For this exercise we calculated the density of states near the Fermi level, substitution energy and distance to the site's neighbours of 9 germanium-doped crystals that contain silicon with r2SCAN, using the unnamed plane-wave code, and collected the results in the table.

| crystal | crystal structure | defect | DOS within 0.4 eV of the Fermi level (states/eV per atom) | substitution energy (eV) | mean distance to neighbours (Å) |
|---|---|---|---|---|---|
| Nb2Si3C5 | P3m1 | Ge-doped, cell of 40 atoms | 0.32 | 3.01 | 2.39 |
| CoSi2 | fluorite | Ge-doped, cell of 24 atoms | 0.20 | 2.57 | 2.52 |
| TiCoNiSi6 | P3m1 | Ge-doped, cell of 36 atoms | 0.25 | 0.66 | 2.60 |
| MoSi2 | I4/mmm | Ge-doped, cell of 27 atoms | 0.10 | 0.70 | 2.64 |
| ZrTiSi2 | Pmn2_1 | Ge-doped, cell of 32 atoms | 0.34 | 0.32 | 2.68 |
| Hf3Si2 | P4/mbm | Ge-doped, cell of 30 atoms | 0.62 | 0.23 | 2.76 |
| TiTaSi4 | F222 | Ge-doped, cell of 36 atoms | 0.26 | 0.44 | 2.85 |
| Zr5Si3 | P6_3/mcm | Ge-doped, cell of 48 atoms | 0.48 | −0.02 | 2.95 |
| ZrSi2 | Fddd | Ge-doped, cell of 36 atoms | 0.32 | 0.05 | 3.00 |

Compare the density of states near the Fermi level with the substitution energy: where the first is higher, the second is usually lower. The tendency does not hold for Ge-doped Nb2Si3C5 and Ge-doped TiCoNiSi6. The density of states near the Fermi level of Ge-doped Nb2Si3C5 is higher, 0.32 states/eV per atom against 0.25 states/eV per atom, but its substitution energy, 3.01 eV, is higher than that of Ge-doped TiCoNiSi6, 0.66 eV. Each defect is neutral, and its energy is taken with the pure elements as the source and sink of atoms.